## Calculated maximum atomic spin moment and maximum gap near the Fermi level for point defects in crystals that contain magnesium

Maximum atomic spin moment and maximum gap near the Fermi level were calculated for 6 point defects in crystals that contain magnesium with LDA in SIESTA 5.4.2 and are collected below. Structures relaxed beforehand with PBE+D3(BJ).

```
crystal    crystal structure                                      defect  max. spin moment of an atom (μB)  max. gap near the Fermi level (eV)
MgCl2              CdI2 type                  Ag-doped, cell of 27 atoms                               0.3                                4.31
MgI2               CdI2 type                Mg vacancy, cell of 26 atoms                               0.0                                3.47
CaMgCl4                 C2/m                  Se-doped, cell of 36 atoms                               0.7                                3.36
MgPbI4                 P-3m1  I vacancy (next to 3 Pb), cell of 23 atoms                               0.2                                1.38
MgPbO2                  P4mm                 O vacancy, cell of 31 atoms                               0.0                                0.95
MgAl2SiO6              P-3m1                Mg vacancy, cell of 39 atoms                               0.3                                0.93
```

Range of maximum gap near the Fermi level: from 0.93 eV for the Mg vacancy in MgAl2SiO6 to 4.31 eV for Ag-doped MgCl2. No clear relation between maximum gap near the Fermi level and maximum atomic spin moment in this table.